### Table of mean nearest-neighbour distance, ionisation energy and electron affinity for films that contain zinc

Entries: 11 films that contain zinc. For each, mean nearest-neighbour distance, ionisation energy and electron affinity as calculated with r2SCAN (VASP).

<table>
<tr><th>crystal</th><th>crystal structure</th><th>film</th><th>mean nearest-neighbour distance (Å)</th><th>ionisation energy (eV)</th><th>electron affinity (eV)</th></tr>
<tr><td>V2Zn2O7(110)</td><td>C2/m</td><td>15.1 Å</td><td>1.7679</td><td>7.73</td><td>5.20</td></tr>
<tr><td>ZnGa2S4(101)</td><td>I-42m</td><td>18.6 Å</td><td>2.2596</td><td>6.58</td><td>4.23</td></tr>
<tr><td>MgZn2Se3(010)</td><td>Imm2</td><td>12.2 Å</td><td>2.4364</td><td>6.35</td><td>3.79</td></tr>
<tr><td>ZnS(001)</td><td>P4_2/mnm</td><td>15.2 Å</td><td>2.2766</td><td>6.29</td><td>3.37</td></tr>
<tr><td>Zn3Se2S(100)</td><td>Cmc2_1</td><td>11.7 Å</td><td>2.3563</td><td>6.18</td><td>3.53</td></tr>
<tr><td>ZnO(110)</td><td>zinc blende</td><td>11.3 Å</td><td>1.9336</td><td>6.10</td><td>4.63</td></tr>
<tr><td>ZnSiP2(110)</td><td>I-42d</td><td>3.8 Å</td><td>2.1896</td><td>6.05</td><td>4.32</td></tr>
<tr><td>MgZn3CdSe5(100)</td><td>Imm2</td><td>4.1 Å</td><td>2.4101</td><td>5.99</td><td>3.36</td></tr>
<tr><td>ZnCdTe2(100)</td><td>Pmn2_1</td><td>9.0 Å</td><td>2.6518</td><td>5.65</td><td>3.38</td></tr>
<tr><td>ZnAlSbTe(11-20)</td><td>R3m</td><td>6.5 Å</td><td>2.6208</td><td>5.31</td><td>4.47</td></tr>
<tr><td>ZnSnAs2(110)</td><td>I-42d</td><td>6.2 Å</td><td>2.4882</td><td>5.13</td><td>4.85</td></tr>
</table>

Of all entries, ZnCdTe2(100) has the largest mean nearest-neighbour distance and V2Zn2O7(110) the smallest (2.6518 Å and 1.7679 Å). Crystals with a higher ionisation energy mostly have a smaller mean nearest-neighbour distance.

Exception: MgZn2Se3(010) has the higher ionisation energy (6.35 eV vs 6.05 eV for ZnSiP2(110)), but its mean nearest-neighbour distance is larger (2.4364 Å vs 2.1896 Å). Another exception: the ionisation energy of ZnGa2S4(101) is higher than that of ZnO(110) (6.58 eV vs. 6.10 eV), yet the mean nearest-neighbour distance of ZnGa2S4(101) is larger (2.2596 Å vs. 1.9336 Å).